# Values of birefringence, refractive index and minimum direct gap in a set of crystals of space group I4/mmm

For 11 crystals of space group I4/mmm, the birefringence, refractive index and minimum direct gap were calculated with r2SCAN using the unnamed plane-wave code, and the results are collected below.

| crystal | birefringence, extraordinary less ordinary index | long-wavelength refractive index | minimum direct gap (eV) |
|---|---|---|---|
| Ba2ZrO4 | 0.032 | 2.0 | 3.767 |
| Ba2HfO4 | 0.026 | 2.0 | 4.036 |
| K2Na3F5 | -0.011 | 1.4 | 6.720 |
| Zr2N2O | -0.378 | 2.3 | 2.388 |
| K2MgH4 | -0.025 | 1.7 | 4.386 |
| Ba2SiO4 | -0.043 | 2.0 | 3.694 |
| Ba2SnO4 | 0.027 | 2.0 | 3.793 |
| PaNa3F8 | -0.011 | 1.5 | 4.964 |
| Sr2SiO4 | -0.014 | 1.9 | 5.178 |
| K2Na3Br5 | -0.006 | 1.6 | 4.803 |
| Ca2SiO4 | 0.005 | 1.9 | 5.714 |

Ba2ZrO4 has the highest birefringence (0.032) and Zr2N2O the lowest birefringence (-0.378). Knowing the minimum direct gap of a crystal here says little about its birefringence. In the series Ca2SiO4 0.005, Sr2SiO4 -0.014, Ba2SiO4 -0.043, one element moves down its group, and the birefringence decreases with every step.